Calculations with r2SCAN in GPAW gave the volume per atom, density of states near the Fermi level and formation energy of 10 crystals that contain nickel, which are listed in the table. The column of mean atomic mass was derived from the chemical formula alone and was not calculated.

| crystal | volume per atom (Å³) | mean atomic mass (u) | DOS within 0.2 eV of the Fermi level (states/eV per atom) | formation energy (eV/atom) |
|---|---|---|---|---|
| CoNi3Si3Ge (Pm) | 12.20 | 49 | 0.28 | -0.3930 |
| Co7Ni (Pmm2) | 10.70 | 59 | 0.78 | -0.0165 |
| NiIr2Si6 (I4/mmm) | 14.57 | 68 | 0.25 | -0.4767 |
| Ni3Ru (Cu3Au type) | 11.30 | 69 | 1.68 | 0.2033 |
| HfCoNiSi2 (Cccm) | 13.26 | 70 | 0.52 | -0.7201 |
| NiCu5Sn2 (Pmm2) | 13.78 | 77 | 0.33 | 0.0034 |
| InNi2 (P6_3/mmc) | 13.60 | 77 | 0.65 | -0.0161 |
| LaNi2Ge2 (I4/mmm) | 17.33 | 80 | 0.78 | -0.7048 |
| Zr6In2Ni (P-62m) | 21.58 | 93 | 1.18 | -0.3404 |
| Ni2Pt2SiGe3 (Pm) | 14.56 | 94 | 0.34 | -0.4319 |

Zr6In2Ni came out with the largest volume per atom (21.58 Å³), while Co7Ni had the smallest (10.70 Å³). Where the volume per atom was larger, the mean atomic mass was mostly higher too. An example that did not follow was NiIr2Si6 against InNi2. The volume per atom was 14.57 Å³ for NiIr2Si6 and 13.60 Å³ for InNi2, yet the mean atomic mass of NiIr2Si6 (68 u) was lower than that of InNi2 (77 u). LaNi2Ge2 compared with Ni2Pt2SiGe3 is an exception too. Although the volume per atom of LaNi2Ge2 is larger (17.33 Å³ against 14.56 Å³), its mean atomic mass is lower: 80 u against 94 u. The 3 crystals that contain cobalt had a mean volume per atom of 12.05 Å³, the others one of 15.25 Å³.